## Calculated density and Fermi velocity of crystals that contain calcium

Below are 9 crystals that contain calcium with their density and Fermi velocity. The values come from calculations with AM05, run in SIESTA 5.4.2. The mean atomic mass is fixed by the formula. It is not an output of the calculations.

| crystal | structure | density (g/cm³) | mean Fermi velocity (×10⁵ m/s) | mean atomic mass (u) |
|---|---|---|---|---|
| CaCdAu2 | Heusler | 11.2 | 9.6 | 136.6 |
| CaCd2 | I4/mmm | 6.0 | 8.0 | 88.3 |
| CaCd | CsCl type | 4.8 | 7.3 | 76.2 |
| CaGe2 | R-3m | 4.3 | 4.5 | 61.8 |
| CaGa2 | R-3m | 4.2 | 7.4 | 59.8 |
| CaCuO2 | P4/mmm | 4.8 | 6.5 | 33.9 |
| CaMg | R-3m | 1.7 | 4.8 | 32.2 |
| CaSi2 | R-3m | 2.4 | 4.1 | 32.1 |
| CaLi2 | I4/mmm | 1.1 | 5.3 | 18.0 |

In general, the higher the Fermi velocity, the higher the mean atomic mass. One exception is CaCuO2 against CaGe2. CaCuO2 has the higher Fermi velocity (6.5 ×10⁵ m/s against 4.5 ×10⁵ m/s), but its mean atomic mass is lower: 33.9 u against 61.8 u. At 9.6 ×10⁵ m/s, the Fermi velocity of CaCdAu2 is the highest here. The Fermi velocity of CaSi2, 4.1 ×10⁵ m/s, is the lowest.